Calculated volume per atom and density of crystals that contain aluminium

The data cover 20 crystals that contain aluminium. Their volume per atom and density were computed in the unnamed code at the PBE level. The mean atomic mass was taken from the formula, not from the calculations.

```
crystal      structure  volume per atom (Å³)  mean atomic mass (u)  density (g/cm³)
AlWN2             P3m1                   9.8                 59.71            10.16
NbAlPb2O6         I4mm                  12.4                 63.03             8.45
AlCoNi2           R-3m                  11.7                 50.83             7.23
AlNiCu              Cm                  12.4                 49.74             6.68
Al4Co3Ni         Im-3m                  11.8                 42.93             6.06
TaAlO4              P1                  12.9                 45.32             5.86
Al5Ni3Cu2         C2/m                  13.4                 43.81             5.44
ZrAlCN          P4/mmm                  11.3                 36.06             5.30
YScAl3GaN6          C2                  10.3                 30.71             4.96
Al3Ga2InN6          P1                  11.8                 34.94             4.92
AlGa4Sb3AsP         Cm                  26.6                 77.71             4.84
AlBSb2             R3m                  24.1                 70.33             4.84
NbAl10W           P312                  15.9                 45.55             4.76
GaAlSb2            R3m                  30.1                 85.06             4.70
AlSbAsN           P3m1                  21.2                 59.42             4.65
AlIn2As2P         Imm2                  26.3                 72.91             4.60
AlGa2As2P           Pm                  22.7                 57.87             4.24
Y2Al8Co         P4/mmm                  18.1                 41.15             3.78
AlInP2              Cm                  23.4                 50.94             3.61
AlAsO4             I-4                  17.0                 27.65             2.70
```

AlWN2 has the highest density, with 10.16 g/cm³. AlAsO4 has the lowest, with 2.70 g/cm³. Crystals with a higher density mostly have a smaller volume per atom. This is a tendency, and exceptions occur.

AlGa4Sb3AsP and AlAsO4 go against this tendency. AlGa4Sb3AsP has the higher density of the two (4.84 g/cm³ against 2.70 g/cm³). Yet its volume per atom is larger (26.6 Å³ against 17.0 Å³). A larger volume per atom would lower the density of AlGa4Sb3AsP. Heavier atoms raise it again. The mean atomic mass is 77.71 u for AlGa4Sb3AsP and 27.65 u for AlAsO4. The mass wins, and AlGa4Sb3AsP is the denser of the two.